Calculated density and volume per atom for crystals that contain silicon

For 9 crystals that contain silicon, the table reports the density and volume per atom, computed at the PBE level in VASP. The column of mean atomic mass is computed from composition, not from the calculations.

```
crystal     structure  density (g/cm³)  volume per atom (Å³)  mean atomic mass (u)
Si2BiTe2       P4/mmm              4.1                 42.16                104.07
Hf2Si3          P-3m1              8.0                 18.34                 88.25
Mo3Si            P6mm              6.3                 20.85                 78.98
Nb3Si      Cu3Au type              7.6                 16.83                 76.70
Mo3Si4          I-43m              6.1                 15.61                 57.17
Sc2Si     cubic Laves              3.2                 20.57                 39.33
Si3S2            R-3m              2.7                 18.47                 29.68
Si3C4            Pmm2              2.0                 15.38                 18.90
Si2B3           P-4m2              3.2                  9.08                 17.72
```

Of the crystals listed, Si2BiTe2 has the largest volume per atom (42.16 Å³) and Si2B3 the smallest (9.08 Å³). In general, a higher mean atomic mass is accompanied by a larger volume per atom, with some exceptions.

One case that departs from this is Hf2Si3, whose mean atomic mass of 88.25 u exceeds the 39.33 u of Sc2Si, while its volume per atom of 18.34 Å³ is smaller than the 20.57 Å³ of Sc2Si. Another exception is found for Nb3Si and Si3S2. Of the two, Nb3Si has the higher mean atomic mass, at 76.70 u against 29.68 u, while its volume per atom (16.83 Å³) is smaller than that of Si3S2 (18.47 Å³).